Band gap and mean nearest-neighbour distance of sheets that contain indium

Listed are 8 sheets that contain indium with their band gap and mean nearest-neighbour distance, all computed at the LDA level in SIESTA.

```
crystal	band gap (eV)	mean nearest-neighbour distance (Å)
TaInPCl	0.0	2.49
TaInPBr	0.0	2.53
InSbTe2Se	0.3	2.89
TaInPI	0.0	2.59
GaInS2	2.2	2.42
Ga2InSb3Te9	0.0	2.89
Ga3In3Se4S2	1.9	2.46
Ga5InSe4S2	2.1	2.41
```

The band gap averages 2.1 eV among the 3 crystals that contain sulfur and 0.1 eV among the others. A larger mean nearest-neighbour distance tends to go with a smaller band gap. InSbTe2Se and TaInPCl run against the tendency. InSbTe2Se has the larger mean nearest-neighbour distance, 2.89 Å against 2.49 Å, yet the larger band gap, 0.3 eV against 0.0 eV.